This table gives calculated values of the ionisation energy, electron affinity and band gap for 17 films that contain arsenic. The calculations used r2SCAN+D3(BJ) as implemented in VASP. The calculations start from structures that had already been relaxed with PBE.

\begin{tabular}{lrrrrr}
\hline
crystal & crystal structure & film & ionisation energy (eV) & electron affinity (eV) & band gap (eV) \\
\hline
InAs(110) & – & 9 Å, As at the surface & 5.2 & 4.09 & 1.07 \\
BAs(110) & zinc blende & 10.2 Å & 5.4 & 4.68 & 0.68 \\
Al3AsP2(100) & I-4m2 & 3.9 Å & 6.1 & 3.66 & 2.39 \\
Tl2AsP(110) & – & 9 Å, P at the surface & 5.1 & 4.64 & 0.46 \\
Al2GaAs2N(100) & Imm2 & 7.6 Å & 5.5 & 3.74 & 1.71 \\
In2AsP(11-20) & R3m & 8.6 Å & 5.3 & 4.02 & 1.30 \\
TlAs(110) & – & 9 Å, As at the surface & 4.9 & 4.49 & 0.39 \\
AlBSbAs(11-20) & R3m & 3.9 Å & 5.5 & 3.97 & 1.54 \\
AlIn2AsP2(11-20) & P3m1 & 4.2 Å & 5.7 & 3.58 & 2.17 \\
Ga3SbAsP(010) & Cm & 8.2 Å & 5.2 & 3.91 & 1.25 \\
AlGaInAs3(11-20) & P3m1 & 8.3 Å & 5.4 & 3.87 & 1.48 \\
AlAs(10-10) & wurtzite & 3.5 Å & 5.9 & 3.05 & 2.82 \\
Al3As2P(11-20) & P3m1 & 8.0 Å & 5.8 & 4.22 & 1.55 \\
Al2AsP(11-20) & P3m1 & 7.9 Å & 5.9 & 3.81 & 2.13 \\
Al4SbAsP2(11-20) & R3m & 6.1 Å & 5.3 & 5.05 & 0.29 \\
In2SbAs(110) & – & 9 Å, Sb at the surface & 4.7 & 3.85 & 0.85 \\
Li3As(11-20) & P6/mmm & 11.3 Å & 4.1 & 2.95 & 1.15 \\
\hline
\end{tabular}

There is a tendency for a larger band gap to go with a higher ionisation energy. One counterexample is Li3As(11-20), whose band gap of 1.15 eV is larger than that of Al4SbAsP2(11-20) (0.29 eV), although its ionisation energy, 4.1 eV, is lower than the 5.3 eV of Al4SbAsP2(11-20). The same holds for Ga3SbAsP(010) and BAs(110): although Ga3SbAsP(010) has a larger band gap, 1.25 eV compared with 0.68 eV, its ionisation energy (5.2 eV) is lower than that of BAs(110) (5.4 eV). Grouping the table shows a mean ionisation energy of 5.7 eV among the 9 crystals that contain aluminium and of 5.0 eV among the remainder. The highest ionisation energy in the table belongs to Al3AsP2(100) (6.1 eV), the lowest to Li3As(11-20) (4.1 eV).